Crystals of three elements compared by density, formation energy and volume per atom

Here are 14 crystals of three elements with their density, formation energy and volume per atom. The values come from PBEsol calculations run in VASP. Mean atomic mass is just worked out from the formula, so it isn't a computed result like the other columns.

\begin{tabular}{lrrrrr}
\hline
crystal & structure & mean atomic mass (u) & density (g/cm³) & formation energy (eV/atom) & volume per atom (Å³) \\
\hline
CoPdB & Fmmm & 58.7 & 9.67 & -0.061 & 10.08 \\
HfGe3O8 & Amm2 & 43.7 & 7.00 & -2.044 & 10.36 \\
NdCoO3 & cubic perovskite & 50.2 & 8.04 & -2.217 & 10.38 \\
AlGa2N3 & R3 & 34.7 & 5.21 & -0.920 & 11.06 \\
AlGaNi2 & Heusler & 53.5 & 7.55 & -0.557 & 11.77 \\
Zr4BN3 & Pm-3m & 52.2 & 7.03 & -1.663 & 12.33 \\
Cu4Ag3Rh & Pmm2 & 85.1 & 10.33 & 0.128 & 13.68 \\
NbMoSi4 & Cmme & 50.2 & 6.00 & -0.572 & 13.90 \\
MgSn2O3 & P2\_1/m & 51.6 & 4.85 & -1.690 & 17.66 \\
Cu3SbP & P-6m2 & 68.7 & 6.21 & 0.202 & 18.37 \\
Mg2CdPt & P6\_3/mmc & 89.0 & 7.69 & -0.438 & 19.23 \\
AgAuSe & Cmcm & 127.9 & 9.78 & 0.074 & 21.73 \\
LaAlSi & P-6m2 & 64.7 & 4.82 & -0.692 & 22.26 \\
BaCaSb4 & Pm & 110.7 & 5.97 & -0.683 & 30.82 \\
\hline
\end{tabular}

Broadly, the crystals with a higher mean atomic mass are the ones with a larger volume per atom, though there are exceptions. CoPdB doesn't fit that tendency. Its mean atomic mass is higher than that of NbMoSi4 (58.7 u against 50.2 u), yet its volume per atom is smaller (10.08 Å³ against 13.90 Å³). The volume per atom ranges from 10.08 Å³ for CoPdB up to 30.82 Å³ for BaCaSb4.